Comparing maximum atomic spin moment and gap between filled and empty levels across point defects in crystals that contain fluorine

The table below lists the maximum atomic spin moment and gap between filled and empty levels of 8 point defects in crystals that contain fluorine, and every value in it was calculated with mBJ in VASP 6.6.1. For these calculations we started from crystal structures that had been relaxed with PBE.

| crystal | crystal structure | defect | max. spin moment of an atom (μB) | gap between filled and empty levels (eV) |
|---|---|---|---|---|
| CrF3 | R-3c | H-doped, cell of 32 atoms | 2.78 | 3.388 |
| AlF3 | R-3c | F interstitial, cell of 33 atoms | 0.88 | 0.000 |
| MgZnF4 | Cmmm | In-doped, cell of 24 atoms | 0.67 | 1.533 |
| NaAuF4 | I4/mcm | Sn-doped, cell of 24 atoms | 0.63 | 1.855 |
| PbClF | P4/nmm | 12.5% In, −1.5% biaxial strain in the (001) plane | 0.60 | 2.010 |
| KBe2BO3F2 | R32 | Si-doped, cell of 36 atoms | 0.32 | 6.808 |
| NaTeH6O6F | R3 | H interstitial, cell of 31 atoms | 0.22 | 1.581 |
| AlTlF4 | I4/mcm | Zn-doped, cell of 24 atoms | 0.13 | 0.000 |

For these crystals, the maximum atomic spin moment varies without any clear link to the gap between filled and empty levels.